We consider 14 crystals that contain sulfur. Their band gaps, given in the table, are results of PBE calculations carried out in FLEUR. The structures on which these results rest had been relaxed with r2SCAN beforehand. The mean atomic mass is given for reference. It is determined by the formula rather than by the calculations.

```
crystal              mean atomic mass (u)  band gap (eV)
ZrS2 (fluorite)                        52           0.00
TlBiS2 (R-3m)                         119           0.49
Au2S (Pn-3m)                          142           2.12
Pb4Se3S (R-3m)                        137           0.38
Pb5Se3S2 (C2/m)                       134           0.39
ZrSO (half-Heusler)                    46           1.16
Hf2Sn2SeS7 (Cm)                        75           0.28
Sc2Ge2Te3S2 (Cm)                       76           0.70
ScCdS2Cl (P2/m)                        51           1.13
Mg2Cd2Te2SeS (Pmm2)                    80           1.15
CuPtS2 (P4/mmm)                        81           0.00
Bi2SbTe2S (P-3m1)                     138           0.00
SrS (rock salt)                        60           2.51
CdHgS2 (R3m)                           94           0.17
```

No clear tendency links the mean atomic mass with the band gap in this set of crystals.